For 6 gallium-doped crystals, the following table gives the maximum gap near the Fermi level, maximum atomic spin moment and distance to the site's neighbours as calculated with PBEsol in VASP 6.6.1.

```json
[
  {"crystal": "Ba2ZnGe2O7", "crystal structure": "P-42_1m", "defect": "Ga-doped, cell of 24 atoms", "max. gap near the Fermi level (eV)": 3.2, "max. spin moment of an atom (μB)": 0.16, "mean distance to neighbours (Å)": 1.848},
  {"crystal": "SiO2", "crystal structure": "C2", "defect": "Ga-doped, cell of 24 atoms", "max. gap near the Fermi level (eV)": 5.3, "max. spin moment of an atom (μB)": 0.16, "mean distance to neighbours (Å)": 1.815},
  {"crystal": "Na2GeO3", "crystal structure": "Cmc2_1", "defect": "Ga-doped, cell of 36 atoms", "max. gap near the Fermi level (eV)": 2.9, "max. spin moment of an atom (μB)": 0.31, "mean distance to neighbours (Å)": 1.846},
  {"crystal": "LiNbO3", "crystal structure": "R3c", "defect": "Ga-doped, cell of 40 atoms", "max. gap near the Fermi level (eV)": 3.0, "max. spin moment of an atom (μB)": 0.43, "mean distance to neighbours (Å)": 1.980},
  {"crystal": "ZnCoO3", "crystal structure": "R-3", "defect": "Ga-doped, cell of 40 atoms", "max. gap near the Fermi level (eV)": 0.5, "max. spin moment of an atom (μB)": 0.65, "mean distance to neighbours (Å)": 1.927},
  {"crystal": "MnS", "crystal structure": "R-3m", "defect": "Ga-doped, cell of 28 atoms", "max. gap near the Fermi level (eV)": 0.3, "max. spin moment of an atom (μB)": 4.04, "mean distance to neighbours (Å)": 2.531}
]
```

- If you sort the crystals by distance to the site's neighbours, the maximum atomic spin moment generally climbs along with it, if not at every single step.
- Ga-doped Ba2ZnGe2O7 goes against this: its distance to the site's neighbours is larger than that of Ga-doped Na2GeO3 (1.848 Å against 1.846 Å), yet its maximum atomic spin moment is smaller (0.16 μB against 0.31 μB).
- Of all the crystals in the table, Ga-doped MnS has the largest distance to the site's neighbours at 2.531 Å, while Ga-doped SiO2 has the smallest distance to the site's neighbours at 1.815 Å.